**Computed values of density of states near the Fermi level and work function for films that contain cobalt**

The following table holds calculated density of states near the Fermi level and work function for 7 films that contain cobalt. The calculations used MVS and were run in VASP. The geometries come from an earlier relaxation with PBEsol.

```
crystal,crystal structure,film,DOS within 0.2 eV of the Fermi level (states/eV per atom),work function (eV)
CaCo2Si2(100),I4/mmm,11.5 Å,0.56,4.1
TiAl4Co(010),–,"10 Å, Al at the surface",0.61,4.3
Ti5Al12Co5Pt8(010),–,"10 Å, Pt at the surface",0.68,4.4
CoNiCu(0001),–,"12 Å, Cu at the surface",1.00,5.0
CoNiPt(0001),–,"12 Å, Pt at the surface",1.05,4.9
CoNi2(0001),–,"12 Å, Ni at the surface",1.14,4.9
FeCoNi(0001),–,"12 Å, Fe at the surface",1.21,5.0
```

Crystals with a higher density of states near the Fermi level tend to have a larger work function as well, though not without exception. CoNi2(0001) and CoNiCu(0001) depart from this pattern. The density of states near the Fermi level is higher for CoNi2(0001) (1.14 states/eV per atom) than for CoNiCu(0001) (1.00 states/eV per atom), yet the work function of CoNi2(0001), at 4.9 eV, is smaller than the 5.0 eV found for CoNiCu(0001). Among the crystals, 4 contain nickel. Their work functions average 5.0 eV, those of the others 4.3 eV.